# Calculated Fermi velocity and density of states near the Fermi level for crystals of two elements

Calculations with AM05 in SIESTA 5.4.2 gave the Fermi velocity and density of states near the Fermi level for 6 crystals of two elements, which are tabulated below. Structural relaxation had been performed beforehand with PBEsol. The mean atomic mass in the table was obtained directly from the formula and not from the calculations.

```
crystal,mean Fermi velocity (×10⁵ m/s),DOS within 0.2 eV of the Fermi level (states/eV per atom),mean atomic mass (u)
TaNb (Cmmm),5.50,1.365,136.9
CoPt (Pmma),3.14,1.037,127.0
NaTl (Fd-3m),7.16,0.328,113.7
NiSe (NiAs type),4.03,0.655,68.8
FeNi3 (Cu3Au type),3.28,0.728,58.0
AlNi (CsCl type),6.97,0.415,42.8
```

The data showed a general tendency for the density of states near the Fermi level to be lower where the Fermi velocity was higher. The tendency did not hold for TaNb compared with FeNi3: with a higher Fermi velocity (5.50 ×10⁵ m/s against 3.28 ×10⁵ m/s), TaNb had a higher density of states near the Fermi level, 1.365 states/eV per atom against 0.728 states/eV per atom. Among these crystals, the density of states near the Fermi level was highest for TaNb, with 1.365 states/eV per atom, and lowest for NaTl, with 0.328 states/eV per atom.